Crystals of space group R3: lattice parameter a, bulk modulus and shear modulus

This table covers 9 crystals of space group R3. For each crystal it gives lattice parameter a, bulk modulus and shear modulus. The values come from PBE+D3(BJ) calculations run in GPAW.

| crystal | a (Å) | bulk modulus (GPa) | shear modulus (GPa) |
|---|---|---|---|
| BiSbI6 | 7.4599 | 11.95 | 7 |
| SnPbI6 | 7.5612 | 11.97 | 6 |
| TiPbI6 | 7.4218 | 12.74 | 7 |
| TiPbBr6 | 7.0460 | 12.87 | 6 |
| HfCdCl6 | 6.4872 | 13.48 | 7 |
| TiPbCl6 | 6.7785 | 14.27 | 6 |
| AsPI6 | 7.0120 | 14.70 | 10 |
| YScCl6 | 6.5738 | 15.07 | 7 |
| ZnGeBr6 | 6.4399 | 16.68 | 9 |

The lattice parameter a is largest for SnPbI6 (7.5612 Å) and smallest for ZnGeBr6 (6.4399 Å). As a rule, the bulk modulus is lower in crystals whose lattice parameter a is larger. Compare AsPI6 with HfCdCl6. The lattice parameter a is 7.0120 Å for AsPI6 and 6.4872 Å for HfCdCl6, so it is larger for AsPI6. The bulk modulus is 14.70 GPa for AsPI6 and 13.48 GPa for HfCdCl6, which is higher for AsPI6. Going down the group in the series TiPbCl6 6.7785 Å, TiPbBr6 7.0460 Å, TiPbI6 7.4218 Å, the lattice parameter a increases at every step.